Band gap and effective hole mass of crystals that contain sulfur

Using PBE in CP2K, we computed the band gap and effective hole mass of 8 crystals that contain sulfur. The table summarizes what came out. Structural relaxation was done separately, with rev-vdW-DF2, ahead of the calculations reported here. The mean atomic mass is listed for reference only. It is taken from the formula and was not calculated.

| crystal | structure | mean atomic mass (u) | band gap (eV) | hole mass (mₑ) |
|---|---|---|---|---|
| Ge8Se7S | Pm | 73 | 0.7 | 0.39 |
| Ge3SnS4 | Pm | 58 | 1.0 | 0.44 |
| SrGeS2 | Pmc2_1 | 56 | 0.9 | 0.45 |
| Sc2Ge2S5 | P-3m1 | 44 | 0.9 | 0.51 |
| GaSBr | Pmmn | 61 | 1.4 | 0.70 |
| TiSnS4 | P-3m1 | 49 | 0.3 | 0.74 |
| WMo3Se4S4 | Pm | 76 | 0.8 | 0.88 |
| W3MoTe3S5 | Pm | 99 | 0.8 | 1.56 |

No clear trend links effective hole mass to band gap in this set of crystals. Of the crystals listed, GaSBr has the largest band gap (1.4 eV) and TiSnS4 has the smallest band gap (0.3 eV).